# Band gap, birefringence and refractive index for a set of crystals that contain calcium

Below are the band gap, birefringence and refractive index of 12 crystals that contain calcium, all calculated in the unnamed plane-wave code at the PBEsol level.

```
crystal           structure  band gap (eV)  birefringence, extraordinary less ordinary index  long-wavelength refractive index
CaLa2S4               I-42d            1.9                                             0.013                              2.80
SrCa2As2              P-3m1            1.4                                             0.106                              2.74
CaTiO3               I4/mcm            2.4                                             0.014                              2.51
Ca2TiSnO6             Fm-3m            3.2                                             0.000                              2.22
Ca2CdO3               P-3m1            2.4                                            −0.039                              2.10
CaIn2O4              spinel            2.1                                             0.000                              2.02
CaGeO3                  R-3            3.9                                            −0.078                              1.96
Ca2H3NO6              P-62m            2.9                                            −0.112                              1.75
CaF2               fluorite            7.2                                             0.000                              1.52
RbCaF3     cubic perovskite            6.5                                             0.000                              1.48
CaTiF6                Fm-3m            4.9                                             0.000                              1.47
CaHfF6                Fm-3m            7.5                                             0.000                              1.40
```

The refractive index mostly falls as the band gap rises: a larger band gap tends to come with a lower refractive index. Ca2TiSnO6 goes against this: its band gap is larger than that of CaIn2O4 (3.2 eV against 2.1 eV), yet its refractive index is higher (2.22 against 2.02). The highest refractive index belongs to CaLa2S4 (2.80), the lowest to CaHfF6 (1.40).